**Computed mean nearest-neighbour distance, work function and surface energy of films with (10-10) faces**

Below are the mean nearest-neighbour distance, work function and surface energy of 21 films with (10-10) faces. None of these numbers are measured. They come from PBEsol calculations done in VASP.

```
crystal          crystal structure    film  mean nearest-neighbour distance (Å)  work function (eV)  surface energy (J/m²)
FeCo(10-10)                   R-3m   5.7 Å                                2.379                 4.6                    2.8
IrSn(10-10)              NiAs type  13.8 Å                                2.654                 4.5                    1.4
Ti4Al2CN(10-10)              P-3m1  13.0 Å                                2.233                 3.8                    2.8
PtBi(10-10)              NiAs type   3.8 Å                                2.767                 4.7                    0.7
AlIn2P3(10-10)               P-3m1   9.8 Å                                2.506                 4.5                    0.8
TaCu(10-10)                   R-3m   6.4 Å                                2.605                 4.7                    2.0
Pt2Ge(10-10)                 P-62m  11.8 Å                                2.476                 5.2                    1.6
Y(10-10)                       hcp   6.2 Å                                3.345                 3.3                    1.0
Pd6Si2Ge(10-10)              P-62m   5.7 Å                                2.393                 4.8                    1.7
ZrV2N3(10-10)                P-3m1   7.8 Å                                1.966                 4.4                    2.1
Ag(10-10)                 P6_3/mmc   4.9 Å                                2.796                 4.6                    1.0
Pd2As(10-10)                 P-62m  11.6 Å                                2.472                 4.9                    1.0
Ga2InN3(10-10)               P-3m1   8.0 Å                                1.965                 4.6                    2.2
ZnAl2(10-10)             CdI2 type   7.3 Å                                2.658                 4.2                    1.0
Hf3CN2(10-10)               P6_322  14.2 Å                                2.204                 3.8                    3.4
ZrRuP(10-10)                 P-62m   5.6 Å                                2.495                 3.7                    2.6
NiBi(10-10)              NiAs type   3.6 Å                                2.611                 4.6                    0.8
NiAg(10-10)                   R-3m   6.2 Å                                2.493                 4.8                    1.4
Pb5Sb(10-10)                   R32   3.4 Å                                3.203                 4.0                    0.5
TiC(10-10)                P6_3/mmc   6.2 Å                                2.019                 3.7                    2.0
InCuO2(10-10)                 R-3m   4.8 Å                                1.872                 5.4                    1.4
```

- The mean nearest-neighbour distance and the surface energy broadly run in opposite directions here. A larger mean nearest-neighbour distance usually means a lower surface energy, though not in every case.
- ZrRuP(10-10) goes against this. Its mean nearest-neighbour distance is larger than that of InCuO2(10-10) (2.495 Å against 1.872 Å), yet its surface energy is higher (2.6 J/m² against 1.4 J/m²).
- Looking at the surface energy, the range runs from 0.5 J/m² for Pb5Sb(10-10) up to 3.4 J/m² for Hf3CN2(10-10).
- The mean nearest-neighbour distance is almost identical for AlIn2P3(10-10) (2.506 Å) and ZrRuP(10-10) (2.495 Å), while the surface energy is quite different: 0.8 J/m² against 2.6 J/m².